## Results for crystals of space group I2_12_12_1: lattice parameter b, volume per atom and effective electron mass

The following table contains calculated lattice parameter b, volume per atom and effective electron mass for 11 crystals of space group I2_12_12_1. The calculations were done with LDA in CP2K.

```
crystal   b (Å)  volume per atom (Å³)  electron mass (mₑ)
AlGaSbAs   5.86                25.029                0.12
MgGeAsP    5.85                22.678                0.12
PNO        4.71                12.052                0.87
AlAgSeS    5.78                21.704                0.16
MgPbAsP    6.03                26.510                0.04
AsNO       5.00                14.277                0.91
GaAgSeS    5.82                22.010                0.07
SiGeSnN4   6.92                11.432                0.29
MgSiAsP    5.81                21.617                0.32
GaAgTeS    6.11                24.447                0.07
MgSnAsP    5.98                25.450                0.09
```

The effective electron mass ranges from 0.04 mₑ for MgPbAsP to 0.91 mₑ for AsNO. Crystals with a larger volume per atom tend to have a smaller effective electron mass, although the trend is not without exceptions. For AlGaSbAs and GaAgSeS, the trend is reversed: AlGaSbAs has the larger volume per atom of the two (25.029 Å³ and 22.010 Å³), but the effective electron mass of AlGaSbAs (0.12 mₑ) is larger than that of GaAgSeS (0.07 mₑ). Replacing one element by the elements below it in the same group lowers the effective electron mass at every step, as the series MgSiAsP 0.32 mₑ, MgGeAsP 0.12 mₑ, MgSnAsP 0.09 mₑ, MgPbAsP 0.04 mₑ shows.